# Crystals of space group Pmm2: calculated density, formation energy and mean nearest-neighbour distance

The table below lists the density, formation energy and mean nearest-neighbour distance of 16 crystals of space group Pmm2, all calculated with r2SCAN in VASP.

| crystal | density (g/cm³) | formation energy (eV/atom) | mean nearest-neighbour distance (Å) |
|---|---|---|---|
| Pb8Se5S3 | 7.8 | −0.6722 | 3.023 |
| SrPbPBr | 4.0 | −0.9657 | 2.824 |
| ZrHfSiGe | 8.3 | −0.5319 | 2.715 |
| ZrTa2WSi4 | 9.6 | −0.2063 | 2.610 |
| TiTaCo5Ru | 10.9 | −0.0920 | 2.530 |
| Co2Pd2BiSbAs2 | 9.6 | −0.1149 | 2.523 |
| Pd8SiGe3 | 10.3 | −0.4006 | 2.502 |
| Ni3Cu3Si2 | 8.0 | −0.2358 | 2.454 |
| Pt8SiGe3 | 16.0 | −0.2734 | 2.441 |
| GeSnPbC | 7.3 | 0.7827 | 2.381 |
| Si2SnC | 4.4 | 0.8766 | 2.208 |
| HfNb2VN4 | 9.4 | −1.4167 | 2.160 |
| K2NbSbO6 | 5.1 | −2.3030 | 2.124 |
| CdCuSnO3 | 5.4 | −0.9593 | 1.985 |
| SiSnC2 | 4.5 | 0.7540 | 1.837 |
| ZrHfSiSnO8 | 6.3 | −3.0143 | 1.836 |

The highest formation energy in the table belongs to Si2SnC, at 0.8766 eV/atom, and the lowest to ZrHfSiSnO8, at −3.0143 eV/atom. Knowing the density of a crystal in this table tells us little about its formation energy.